**Worked example: elastic constant C11, Debye temperature, formation energy and longitudinal speed of sound of crystals that contain nitrogen**

In the table that follows, each of 12 crystals that contain nitrogen is listed with its elastic constant C11, Debye temperature, formation energy and longitudinal speed of sound, as calculated in UPET with PET-OMat-S.

```
crystal       structure  C11 (GPa)  elastic Debye temperature (K)  formation energy (eV/atom)  longitudinal speed of sound (km/s)
AlIn2Sb2N          P3m1       59.5                            184                        0.06                                 3.5
In2SN              R-3m      144.2                            325                        0.02                                 4.7
Al3Ga3As2PN3       P31m      138.7                            426                       -0.31                                 5.9
NbCrN2             P3m1      244.4                            374                       -0.62                                 6.4
Y2CN               R-3m      219.5                            488                       -0.88                                 6.5
NbVN2          P6_3/mmc      585.6                            860                       -1.04                                 9.3
VN            rock salt      573.0                            789                       -1.04                                 8.8
Al5Ga2N7            R3m      374.5                            805                       -1.18                                 9.2
ZrHfMoN3          P-3m1      361.2                            453                       -1.28                                 6.2
Hf8N5             P-4m2      361.4                            367                       -1.43                                 4.9
HfTi3CrN5          I4mm      443.3                            665                       -1.51                                 7.7
YHfN2            P4/mmm      373.2                            546                       -1.76                                 6.5
```

Of all the crystals in the table, AlIn2Sb2N has the highest formation energy, 0.06 eV/atom, and YHfN2 the lowest, -1.76 eV/atom. If we order the crystals by formation energy, the elastic constant C11 mostly decreases along the list, so a higher formation energy tends to come with a lower elastic constant C11. NbVN2 and YHfN2 go against this tendency. NbVN2 has the higher formation energy (-1.04 eV/atom against -1.76 eV/atom), yet its elastic constant C11 is higher: 585.6 GPa against 373.2 GPa. A second exception appears when VN is compared with Hf8N5. VN has the higher formation energy (-1.04 eV/atom against -1.43 eV/atom), yet its elastic constant C11 of 573.0 GPa is higher than the 361.4 GPa found for Hf8N5.